All of the numbers in the following table come from calculations with HSE06@PBE, run in GPAW 26.7.0. They give the maximum atomic spin moment and gap between filled and empty levels of 9 point defects in crystals that contain oxygen. The geometry of each crystal was taken from a previous relaxation, which used PBE as its method.

```
crystal     crystal structure                                                                defect  max. spin moment of an atom (μB)  gap between filled and empty levels (eV)
YAgO2                P6_3/mmc  Hg-doped, +1.2% biaxial strain in the (0001) plane, cell of 32 atoms                             0.229                                     0.868
Mg2Se3C2O3                 C2                                             P-doped, cell of 30 atoms                             0.221                                     1.100
BaZnBO3F                  P-6                                           F vacancy, cell of 27 atoms                             0.102                                     1.161
Ba2LaTaO6                 R-3                                                               16.7% N                             0.266                                     1.254
YTaO4                    P2/c                                                               6.25% N                             0.224                                     2.234
MgH2SeO5                 C2/c                                   Mg-on-Se antisite, cell of 36 atoms                             0.534                                     2.976
SiGeO4                 C222_1                                             N-doped, cell of 24 atoms                             0.297                                     3.047
Al2Ga2GeO8               C2/m                                             N-doped, cell of 26 atoms                             0.290                                     3.236
LiHO                        –                                    H vacancy, sheet, cell of 23 atoms                             0.486                                     3.491
```

If we sort the table by gap between filled and empty levels, the H vacancy in LiHO comes out on top with 3.491 eV, and Hg-doped YAgO2 sits at the bottom with 0.868 eV. There is a clear trend between the gap between filled and empty levels and the maximum atomic spin moment. On the whole, the crystals with a larger gap between filled and empty levels also show a larger maximum atomic spin moment. The comparison of the F vacancy in BaZnBO3F with Hg-doped YAgO2 goes against the trend. Although the F vacancy in BaZnBO3F has the larger gap between filled and empty levels of the two, 1.161 eV rather than 0.868 eV, its maximum atomic spin moment is smaller: 0.102 μB against 0.229 μB. We see the same kind of exception when we compare N-doped Al2Ga2GeO8 with the Mg-on-Se antisite in MgH2SeO5. The gap between filled and empty levels of N-doped Al2Ga2GeO8 is larger, 3.236 eV rather than 2.976 eV, but its maximum atomic spin moment is smaller, with 0.290 μB for N-doped Al2Ga2GeO8 and 0.534 μB for the Mg-on-Se antisite in MgH2SeO5.